## A table of substitution energy, density of states near the Fermi level and distance to the site's neighbours for point defects in crystals that contain tantalum

For this exercise we took 18 point defects in crystals that contain tantalum and calculated their substitution energy, density of states near the Fermi level and distance to the site's neighbours with r2SCAN+rVV10, using the unnamed code. The results are in the table.

| crystal | crystal structure | defect | substitution energy (eV) | DOS within 0.4 eV of the Fermi level (states/eV per atom) | mean distance to neighbours (Å) |
|---|---|---|---|---|---|
| Ta2Si | I4/mcm | Cd-doped, cell of 24 atoms | 2.505 | 0.5 | 3.036 |
| Ta4NbC4 | I4/m | B-doped, cell of 36 atoms | 0.303 | 0.3 | 2.229 |
| TaV2 | cubic Laves | Sc-doped, cell of 24 atoms | 1.750 | 1.5 | 3.024 |
| TaMoC2 | P-6m2 | N-doped, cell of 48 atoms | −2.110 | 0.5 | 2.225 |
| ZrHf2Ta3N6 | P3m1 | P-doped, cell of 48 atoms | 3.896 | 0.3 | 2.367 |
| TaWO4 | P-42_1m | Cl-doped, cell of 24 atoms | 3.529 | 0.3 | 2.405 |
| TaMoS4 | P-6m2 | V-doped, +1% biaxial strain in the (0001) plane, cell of 24 atoms | 0.031 | 0.4 | 2.372 |
| TaS2 | R3m | Br-doped, cell of 24 atoms | −0.189 | 0.4 | 2.699 |
| TaPd3 | I4/mmm | Nb-doped, cell of 36 atoms | 0.176 | 0.4 | 2.776 |
| ZrTa2C3 | P-3m1 | Ti-doped, cell of 24 atoms | 0.226 | 0.3 | 2.255 |
| Ta2GaC | P6_3/mmc | V-doped, cell of 32 atoms | 0.110 | 0.4 | 2.074 |
| Ta5NbN6 | Cm | Zr-doped, cell of 24 atoms | −1.223 | 0.1 | 2.218 |
| Ta | bcc | Cr-doped, cell of 32 atoms | 0.590 | 1.2 | 2.750 |
| Ta3Au | Pm-3n | W-doped, cell of 32 atoms | 0.538 | 1.1 | 2.998 |
| TaAl5Rh4 | P4/mmm | Zn-doped, cell of 40 atoms | 0.951 | 0.3 | 2.580 |
| Ta2Nb2C3 | R3m | Mn-doped, cell of 28 atoms | 1.046 | 0.3 | 2.107 |
| TaAlCoRu | P4mm | Ni-doped, cell of 32 atoms | 0.882 | 0.6 | 2.787 |
| TaW3Te4Se4 | P3m1 | Br-doped, cell of 36 atoms | 0.614 | 0.4 | 2.621 |

Looking down the distance to the site's neighbours column, we found the largest value for Cd-doped Ta2Si (3.036 Å) and the smallest for V-doped Ta2GaC (2.074 Å). As a rule, a larger distance to the site's neighbours went along with a higher density of states near the Fermi level in this table. The rule was a tendency, and it had exceptions. The trend did not hold for every pair. Zn-doped TaAl5Rh4 had the larger distance to the site's neighbours (2.580 Å against 2.225 Å), yet its density of states near the Fermi level (0.3 states/eV per atom) was lower than that of N-doped TaMoC2 (0.5 states/eV per atom). P-doped ZrHf2Ta3N6 was also an exception: its distance to the site's neighbours was larger than that of V-doped Ta2GaC (2.367 Å against 2.074 Å), yet its density of states near the Fermi level was lower (0.3 states/eV per atom against 0.4 states/eV per atom). With a distance to the site's neighbours of 3.036 Å, Cd-doped Ta2Si was almost level with W-doped Ta3Au at 2.998 Å. The density of states near the Fermi level, however, was 0.5 states/eV per atom for Cd-doped Ta2Si and 1.1 states/eV per atom for W-doped Ta3Au. Each defect was neutral, and each defect energy was taken relative to the pure elements with which atoms were exchanged.